# Density of states near the Fermi level and Debye temperature for a set of crystals of space group Pmma

Calculated values of the density of states near the Fermi level and Debye temperature follow for 9 crystals of space group Pmma. The method is PBEsol, and the program is the unnamed code.

| crystal | DOS within 0.2 eV of the Fermi level (states/eV per atom) | elastic Debye temperature (K) |
|---|---|---|
| SrCa | 1.24 | 176.51 |
| RuW | 1.04 | 344.46 |
| CoW | 0.83 | 376.01 |
| IrW | 0.60 | 420.32 |
| TaNbP2 | 0.58 | 369.33 |
| TaMoN2 | 0.43 | 594.31 |
| ZrTaN2 | 0.40 | 577.10 |
| TaNbC2 | 0.39 | 557.84 |
| TaNbN2 | 0.19 | 649.27 |

In most cases, a crystal whose Debye temperature is higher has a lower density of states near the Fermi level. An exception: TaMoN2, with a higher Debye temperature than TaNbC2 (594.31 K against 557.84 K), has a density of states near the Fermi level of 0.43 states/eV per atom, which is higher than the 0.39 states/eV per atom of TaNbC2. In the table, SrCa has the highest density of states near the Fermi level, at 1.24 states/eV per atom, and TaNbN2 has the lowest density of states near the Fermi level, at 0.19 states/eV per atom. For the 5 crystals that contain tantalum, the density of states near the Fermi level averages 0.40 states/eV per atom, compared with 0.93 states/eV per atom for all others.